Films that contain magnesium: band gap, electron affinity, surface energy and ionisation energy

The table lists the band gap, electron affinity, surface energy and ionisation energy of 7 films that contain magnesium, which we calculate with PW91 in SIESTA 5.4.2.

```
crystal         crystal structure    film  band gap (eV)  electron affinity (eV)  surface energy (J/m²)  ionisation energy (eV)
CaMg2Bi2(0001)              P-3m1   7.6 Å           0.55                     3.0                   0.56                    3.52
Mg2ZnO3(001)                 Immm  18.1 Å           1.53                     2.6                   2.22                    4.10
MgZnO2(11-20)                P3m1   8.2 Å           2.17                     3.6                   1.27                    5.74
MgZnTe2(100)               Pmn2_1   6.7 Å           2.53                     3.0                   0.30                    5.52
MgTe(11-20)              wurtzite  16.0 Å           2.60                     3.3                   0.32                    5.86
MgSe(11-20)              wurtzite   4.2 Å           3.21                     3.2                   0.41                    6.40
MgO(001)                rock salt   6.3 Å           3.66                     1.5                   1.02                    5.13
```

Crystals with a higher ionisation energy mostly have a larger electron affinity as well. An exception is MgSe(11-20), whose ionisation energy of 6.40 eV is higher than that of MgZnO2(11-20) (5.74 eV), while its electron affinity, 3.2 eV, is smaller than that of MgZnO2(11-20), 3.6 eV. Another exception involves MgO(001) and CaMg2Bi2(0001). Although the ionisation energy of MgO(001) is higher (5.13 eV against 3.52 eV), the electron affinity of MgO(001) is smaller than that of CaMg2Bi2(0001) (1.5 eV against 3.0 eV). The electron affinity ranges from 1.5 eV for MgO(001) to 3.6 eV for MgZnO2(11-20).